# Crystals of space group P3m1 and their minimum direct gaps

The table below lists the minimum direct gaps of 6 crystals of space group P3m1, calculated with HSE06 in VASP. Geometries come from an earlier relaxation with r2SCAN. Unlike the other columns, the mean atomic mass follows from the formula alone and was not calculated.

```
crystal    mean atomic mass (u)  minimum direct gap (eV)
Si5Ge6Sn                     58                     0.15
Zn2TeSe                      84                     1.51
AlGaIn4P6                    62                     1.52
AlB2As2P                     38                     2.47
Al2InP3                      44                     2.75
Mg3SeS2                      36                     3.76
```

The minimum direct gap ranges from 0.15 eV for Si5Ge6Sn to 3.76 eV for Mg3SeS2. There is a tendency for the minimum direct gap to be smaller where the mean atomic mass is higher. Compared with Si5Ge6Sn, Zn2TeSe has the higher mean atomic mass (84 u against 58 u), but its minimum direct gap, 1.51 eV, is larger than the 0.15 eV of Si5Ge6Sn.